Below are volume per atom and shear modulus of 10 crystals that contain germanium. All values were calculated with PET-OMAD-S using UPET.

```json
[
  {"crystal": "Si3Ge3N8 (Cc)", "volume per atom (Å³)": 11.4, "shear modulus (GPa)": 106},
  {"crystal": "Ni2SiGe3 (Pn-3m)", "volume per atom (Å³)": 14.6, "shear modulus (GPa)": 35},
  {"crystal": "Li2AgGe (F-43m)", "volume per atom (Å³)": 14.7, "shear modulus (GPa)": 29},
  {"crystal": "Pd3Pt5Si4Ge4 (Cm)", "volume per atom (Å³)": 15.4, "shear modulus (GPa)": 59},
  {"crystal": "Ta3Ge (Pm-3n)", "volume per atom (Å³)": 16.7, "shear modulus (GPa)": 80},
  {"crystal": "SiGe (P3m1)", "volume per atom (Å³)": 21.3, "shear modulus (GPa)": 46},
  {"crystal": "GeSn3Se2S6 (C2/m)", "volume per atom (Å³)": 22.7, "shear modulus (GPa)": 27},
  {"crystal": "Mg2HfGeSe6 (R3)", "volume per atom (Å³)": 23.0, "shear modulus (GPa)": 23},
  {"crystal": "Si3Ge5Pb2 (Imm2)", "volume per atom (Å³)": 24.8, "shear modulus (GPa)": 29},
  {"crystal": "GeSnBi2Te5 (P1)", "volume per atom (Å³)": 32.3, "shear modulus (GPa)": 18}
]
```

Where the shear modulus is higher, the volume per atom is usually smaller. Counterexample: Ta3Ge, shear modulus 80 GPa, volume per atom 16.7 Å³, against Ni2SiGe3, shear modulus 35 GPa, volume per atom 14.6 Å³. The shear modulus is higher for Ta3Ge, the volume per atom larger. The shear modulus ranges from 18 GPa for GeSnBi2Te5 to 106 GPa for Si3Ge3N8.